The table below lists the band gap and minimum optical phonon frequency of 6 crystals of space group Imm2, all calculated with PBEsol in SIESTA.

| crystal | band gap (eV) | min. optical phonon at Γ (cm⁻¹) |
|---|---|---|
| AlIn2SbP2 | 0.33 | 50.56 |
| TaNbSb2 | 0.00 | 103.16 |
| NaNO2 | 2.32 | 128.95 |
| Al3WN2 | 0.00 | -118.41 |
| Ga2SbAs2P | 0.00 | 33.23 |
| TaNbN2 | 0.38 | 194.68 |

Of the crystals in the table, 3 contain antimony. Their mean band gap is 0.11 eV, against 0.90 eV for the others. As a rule of thumb, the minimum optical phonon frequency follows the band gap here. A crystal whose band gap is larger mostly has a minimum optical phonon frequency that is higher. The tendency does not hold everywhere. Compared with TaNbSb2, AlIn2SbP2 has a larger band gap (0.33 eV against 0.00 eV) but a lower minimum optical phonon frequency (50.56 cm⁻¹ against 103.16 cm⁻¹). Phonon frequencies are normally positive. When the table shows a negative one, it stands for an imaginary frequency, a sign that the crystal is not stable as built here.